### Calculated band gap, lattice parameter c and volume per atom of crystals of space group P-4m2

For 7 crystals of space group P-4m2, the band gap, lattice parameter c and volume per atom were calculated with PBEsol+SOC in VASP 6.6.1 and are given in the table. The mean atomic mass column follows directly from each formula.

```
crystal,band gap (eV),mean atomic mass (u),c (Å),volume per atom (Å³)
Al2SbAs,0.443,62.66,5.9295,26.010
Ge3Sn,0.000,84.15,5.9316,25.946
MgZnTe2,1.254,86.22,6.3260,30.656
Ge3Pb,0.000,106.27,6.1023,27.391
ZnCdTe2,0.549,108.25,6.3234,31.003
HgZnTe2,0.000,130.29,6.3103,31.059
ZnPbTe2,0.000,131.94,7.1502,36.044
```

The tendency is clear but not strict: a larger volume per atom usually means a higher mean atomic mass. The tendency fails for Al2SbAs and Ge3Sn. Although Al2SbAs has the larger volume per atom (26.010 Å³ against 25.946 Å³), its mean atomic mass is lower (62.66 u against 84.15 u).